Calculated change in volume per atom and gap between filled and empty levels of point defects in crystals that contain oxygen

Below are the change in volume per atom and gap between filled and empty levels of 8 point defects in crystals that contain oxygen, all calculated in VASP 6.6.1 at the r2SCAN level.

| crystal | crystal structure | defect | change in volume (%) | gap between filled and empty levels (eV) |
|---|---|---|---|---|
| InCu7O4 | C2/m | Zn-doped, cell of 24 atoms | -0.818 | 0.00 |
| YBi2ClO4 | P4/mmm | Br-doped, cell of 32 atoms | 1.086 | 1.80 |
| MgO | rock salt | Al-doped, cell of 54 atoms | 1.099 | 0.00 |
| Y2O3 | P-3m1 | 16.7% N | 1.588 | 0.26 |
| Al4CdO7 | C2/c | 6.25% Hg | 2.190 | 0.55 |
| GeO2 | P4_2/mnm | Ta-doped, cell of 48 atoms | 2.582 | 0.00 |
| TiVO3 | R3c | 12.5% Pb | 3.213 | 0.26 |
| HfVO4 | Pmn2_1 | Bi-doped, cell of 24 atoms | 7.416 | 0.64 |

The change in volume per atom does not follow the gap between filled and empty levels in any clear way here.